### Crystals that contain aluminium and their mean nearest-neighbour distance, band gap, density and refractive index

For 14 crystals that contain aluminium, this entry gives mean nearest-neighbour distance, band gap, density and refractive index as obtained from PBE calculations in Quantum ESPRESSO 7.5. Slightly too large volumes, and hence slightly too low densities, are usual for PBE.

```
crystal    structure  mean nearest-neighbour distance (Å)  band gap (eV)  density (g/cm³)  long-wavelength refractive index
Al2InP3         P3m1                               2.4063          1.350              3.2                               3.0
ScAlInN3       P-3m1                               2.1962          1.017              5.8                               3.0
Al4AsP3        P-43m                               2.4010          1.308              2.7                               2.9
Al3GaS6           R3                               2.3956          1.861              3.2                               2.8
YAlN2            R3m                               2.0042          1.772              4.1                               2.5
Ga3AlN4         P3m1                               1.9423          2.157              5.3                               2.4
GaAlN2         P-4m2                               1.9236          2.654              4.6                               2.3
Be2AlN2Cl      P-6m2                               1.8900          0.869              3.1                               2.3
ScAl5N6           R3                               1.9185          3.822              3.3                               2.2
Al2GaN3       Cmc2_1                               1.9128          3.225              4.2                               2.2
YAlO3           R-3c                               1.9776          5.071              5.2                               2.1
AlInO3      P6_3/mmc                               1.9577          2.202              5.6                               2.0
AlPO4            I-4                               1.5736          5.710              2.1                               1.5
AlGaF6           R-3                               1.8417          5.777              3.6                               1.5
```

A mean refractive index of 1.9 holds for the 3 crystals that contain oxygen. For the remaining crystals it is 2.5. A higher refractive index goes, on the whole, with a smaller band gap. Al3GaS6 runs against this tendency: its refractive index of 2.8 is higher than that of Be2AlN2Cl (2.3), yet its band gap, 1.861 eV, is larger than the 0.869 eV of Be2AlN2Cl.